# Calculated effective hole mass and band gap of crystals with the half-Heusler structure

For 9 crystals with the half-Heusler structure, the effective hole mass and band gap were calculated with GLLB-SC. The calculations were run in GPAW, and the results are collected in the table. Prior to these calculations, the structures were relaxed with PBEsol. Mean atomic masses are taken from the formulas and are not results of the calculations.

| crystal | hole mass (mₑ) | band gap (eV) | mean atomic mass (u) |
|---|---|---|---|
| HfPtGe | 0.3 | 1.44 | 149 |
| ZrPtGe | 0.4 | 1.56 | 120 |
| HfPtSi | 0.4 | 1.66 | 134 |
| HfPdSn | 0.5 | 0.39 | 135 |
| ZrPdSn | 0.6 | 0.51 | 105 |
| TiPtGe | 0.6 | 1.47 | 105 |
| TiPdSn | 0.7 | 0.57 | 91 |
| TiCoSb | 0.7 | 1.43 | 76 |
| TaFeSb | 0.9 | 1.69 | 120 |

The largest effective hole mass in the table is found for TaFeSb (0.9 mₑ), the smallest for HfPtGe (0.3 mₑ). Mean atomic mass and effective hole mass tend to run in opposite directions: where the mean atomic mass is higher, the effective hole mass is mostly smaller. An exception is found for TaFeSb and ZrPdSn: the mean atomic mass of TaFeSb is higher (120 u against 105 u), yet its effective hole mass is larger (0.9 mₑ against 0.6 mₑ). The mean effective hole mass is 0.4 mₑ for the 4 crystals that contain platinum and 0.7 mₑ for all others.